For 6 point defects in crystals that contain indium, the density of states near the Fermi level, distance to the site's neighbours and change in volume per atom were calculated with LDA using SIESTA 5.4.2, and the results are collected below.

```
crystal,crystal structure,defect,DOS within 0.4 eV of the Fermi level (states/eV per atom),mean distance to neighbours (Å),change in volume (%)
GaInSbP,P3m1,25% Si,0.16,2.4529,-0.946
GaIn2BiP2,P3m1,"12.5% Se, −1% biaxial strain in the (0001) plane",0.17,2.6717,1.341
In2Au2BiSb,P-4m2,25% Sn,0.41,2.8314,0.831
NbInTe2Se2,P2/m,12.5% I,0.43,3.0129,1.834
In4Ag3,Amm2,6.25% Cd,0.32,3.0185,-0.889
InBi,P4/nmm,6.25% Ge,0.35,3.4203,-0.343
```

Crystals with a larger change in volume per atom tend to have a higher density of states near the Fermi level as well. GaIn2BiP2 with 12.5% Se runs against this trend: its change in volume per atom is larger than that of InBi with 6.25% Ge (1.341 % against -0.343 %), yet its density of states near the Fermi level is lower (0.17 states/eV per atom against 0.35 states/eV per atom). Values of density of states near the Fermi level range from 0.16 states/eV per atom for GaInSbP with 25% Si to 0.43 states/eV per atom for NbInTe2Se2 with 12.5% I.